# Net spin moment per atom, mean nearest-neighbour distance and work function of films that contain chromium

Calculations with PBEsol in the unnamed code provided the net spin moment per atom, mean nearest-neighbour distance and work function of the 13 films that contain chromium in the table.

| crystal | crystal structure | film | net moment per atom (μB) | mean nearest-neighbour distance (Å) | work function (eV) |
|---|---|---|---|---|---|
| Zr4CrN5(010) | Immm | 6.8 Å | 0.26 | 2.177 | 2.710 |
| CsCrS2(11-20) | R-3m | 3.7 Å | 0.75 | 2.579 | 2.918 |
| CsCrCl3(010) | C2/m | 14.2 Å | 0.80 | 2.583 | 3.618 |
| TaCrN2(010) | Cm | 4.1 Å | 0.44 | 1.959 | 3.691 |
| Ti3CrN4(010) | C2/m | 4.4 Å | 0.19 | 1.993 | 3.694 |
| Ti3Cr2N5(100) | C2/m | 4.3 Å | 0.15 | 1.878 | 3.823 |
| BaCr2As2(101) | I4/mmm | 3.8 Å | 1.60 | 2.570 | 3.895 |
| Cr2GaC(10-10) | P6_3/mmc | 7.4 Å | 0.43 | 2.085 | 4.032 |
| Ti2Cr2Sb3P(10-10) | – | 14 Å, P at the surface | 0.58 | 2.615 | 4.608 |
| Cr3Te4(110) | C2/m | 11.2 Å | 1.43 | 2.651 | 4.721 |
| VCrAs2(110) | Pmc2_1 | 14.4 Å | 0.07 | 2.378 | 4.805 |
| CrB(001) | Cmcm | 15.9 Å | 0.11 | 1.942 | 4.821 |
| TiCrO4(100) | Pmn2_1 | 7.3 Å | 0.33 | 1.779 | 5.414 |

A larger net spin moment per atom is mostly accompanied by a larger mean nearest-neighbour distance in this table. Compared with VCrAs2(110), TiCrO4(100) has a larger net spin moment per atom (0.33 μB against 0.07 μB) and nevertheless a smaller mean nearest-neighbour distance (1.779 Å against 2.378 Å). The net spin moment per atom ranges from 0.07 μB for VCrAs2(110) to 1.60 μB for BaCr2As2(101).